### Point defects in crystals that contain lead, calculated maximum atomic spin moment and maximum gap near the Fermi level

For 10 point defects in crystals that contain lead, the maximum atomic spin moment and maximum gap near the Fermi level below were calculated with r2SCAN using VASP. Before these calculations, each structure was relaxed with PBEsol.

| crystal | crystal structure | defect | max. spin moment of an atom (μB) | max. gap near the Fermi level (eV) |
|---|---|---|---|---|
| Pb4SeS3 | R-3m | Se vacancy, cell of 31 atoms | 0.00 | 0.25 |
| Cs2CdPbF6 | Fm-3m | Cs vacancy, cell of 39 atoms | 0.05 | 4.21 |
| Al2PbS4 | Cccm | H interstitial, cell of 29 atoms | 0.16 | 1.86 |
| GePbC2 | P-4m2 | H interstitial, cell of 33 atoms | 0.23 | 0.30 |
| PbI2 | – | Tl-doped, sheet, cell of 36 atoms | 0.23 | 2.22 |
| RbPb2I5 | I4/mcm | 10% Se | 0.48 | 1.75 |
| MgPbO3 | R3c | 12.5% Ag | 0.49 | 0.92 |
| PbF2 | Immm | Cu-doped, +1.6% biaxial strain in the (110) plane, cell of 24 atoms | 0.78 | 2.79 |
| VPbO3 | P4mm | H-doped, cell of 30 atoms | 1.75 | 0.90 |
| Sc2SnPbO6 | R3 | Mn-doped, cell of 30 atoms | 3.73 | 1.52 |

Knowing the maximum gap near the Fermi level says little here about the maximum atomic spin moment.